The following table holds the degree of spin polarisation near the Fermi level, net spin moment per atom and density of states near the Fermi level of 7 crystals that contain nickel. The values come from calculations in SIESTA 5.4.2 with optB88-vdW. The geometries had been relaxed with PBE before the present calculations.

```
crystal            degree of spin polarisation (%)  net moment per atom (μB)  DOS within 0.2 eV of the Fermi level (states/eV per atom)
Co3Ni4Ag (P2/m)                               75.6                       0.9                                                       1.33
Co3Ni4Cu (P2/m)                               73.6                       0.9                                                       1.28
FeNi4 (C2/m)                                  73.5                       1.0                                                       1.25
FeCo3Ni4 (P2/m)                               71.3                       1.2                                                       1.12
Fe3CoNiPd (P4mm)                              73.4                       1.9                                                       1.11
Fe7Ni (Cmmm)                                  13.6                       2.1                                                       0.99
Fe2Ni5Ir (I4/mmm)                             35.8                       1.2                                                       0.87
```

In the table, the density of states near the Fermi level of Co3Ni4Ag (1.33 states/eV per atom) is the highest, and that of Fe2Ni5Ir (0.87 states/eV per atom) the lowest. As a tendency, the crystals with the higher densities of states near the Fermi level also have the higher degrees of spin polarisation near the Fermi level.

FeCo3Ni4 and Fe3CoNiPd depart from this tendency. The density of states near the Fermi level of FeCo3Ni4 is higher (1.12 states/eV per atom against 1.11 states/eV per atom), but its degree of spin polarisation near the Fermi level is lower (71.3 % against 73.4 %). For the 4 crystals that contain cobalt, the mean density of states near the Fermi level is 1.21 states/eV per atom. The remaining entries average 1.04 states/eV per atom.